All values in the table were calculated with PBE+D3(BJ) in GPAW 26.7.0 and give the change in volume per atom, maximum gap near the Fermi level and distance to the site's neighbours of 8 point defects in crystals that contain molybdenum.

| crystal | crystal structure | defect | change in volume (%) | max. gap near the Fermi level (eV) | mean distance to neighbours (Å) |
|---|---|---|---|---|---|
| Mo2SeS3 | Cm | 12.5% Ta | 0.59 | 0.55 | 2.47 |
| MoS2 | P6_3/mmc | 6.25% As | -0.45 | 0.49 | 2.53 |
| WMoSe4 | P-3m1 | V-doped, cell of 36 atoms | -0.57 | 0.48 | 2.48 |
| WMo2Se6 | Cm | S-doped, cell of 27 atoms | -0.63 | 0.77 | 2.41 |
| WMoS4 | P-6m2 | 6.25% P | -0.99 | 0.56 | 2.41 |
| Mo4TeS7 | Pm | 12.5% Re | -1.00 | 0.46 | 2.49 |
| W3MoSe3S5 | Cm | 20% P | -1.14 | 0.26 | 2.43 |
| Mo4Se5S3 | Pm | 20% As | -1.77 | 0.22 | 2.54 |

In general, the maximum gap near the Fermi level is smaller for crystals whose distance to the site's neighbours is larger. MoS2 with 6.25% As runs against this tendency: its distance to the site's neighbours is larger than that of W3MoSe3S5 with 20% P (2.53 Å vs. 2.43 Å), but its maximum gap near the Fermi level is larger (0.49 eV vs. 0.26 eV). Of all entries, S-doped WMo2Se6 has the largest maximum gap near the Fermi level and Mo4Se5S3 with 20% As the smallest maximum gap near the Fermi level, with 0.77 eV and 0.22 eV.